**Computed density, formation energy and lattice parameter a of selected crystals of space group P-62m that contain arsenic**

Listed below are the density, formation energy and lattice parameter a of 11 crystals of space group P-62m that contain arsenic. All values were obtained from SevenNet-0 calculations in SevenNet 0.13.0.

| crystal | density (g/cm³) | formation energy (eV/atom) | a (Å) |
|---|---|---|---|
| CrFeAs | 7.753 | -0.182 | 6.040 |
| CrCoAs | 7.889 | -0.243 | 6.084 |
| CrNiAs | 7.619 | -0.266 | 6.206 |
| Mn2As | 7.556 | -0.187 | 6.294 |
| MnPdAs | 8.136 | -0.257 | 6.692 |
| Ca2AsH3O6 | 3.125 | -1.668 | 6.700 |
| CrPtAs | 10.657 | -0.191 | 6.821 |
| NiPdAs | 9.418 | -0.203 | 6.979 |
| Ca3Ag3As2P | 5.413 | -0.765 | 7.193 |
| CaAgAs | 5.620 | -0.780 | 7.267 |
| Zr10Al3As3 | 6.167 | -0.708 | 8.148 |

The formation energy tends to increase with the density: crystals whose density is higher mostly have a higher formation energy. One deviation concerns MnPdAs and Mn2As: with 8.136 g/cm³ against 7.556 g/cm³, MnPdAs has the higher density, yet its formation energy, -0.257 eV/atom, is lower than the -0.187 eV/atom of Mn2As.

Likewise, the density of NiPdAs (9.418 g/cm³) is higher than that of CrFeAs (7.753 g/cm³), while the formation energy of NiPdAs (-0.203 eV/atom) is lower than that of CrFeAs (-0.182 eV/atom). A mean formation energy of -1.071 eV/atom is found for the 3 crystals that contain calcium, and one of -0.280 eV/atom for the rest.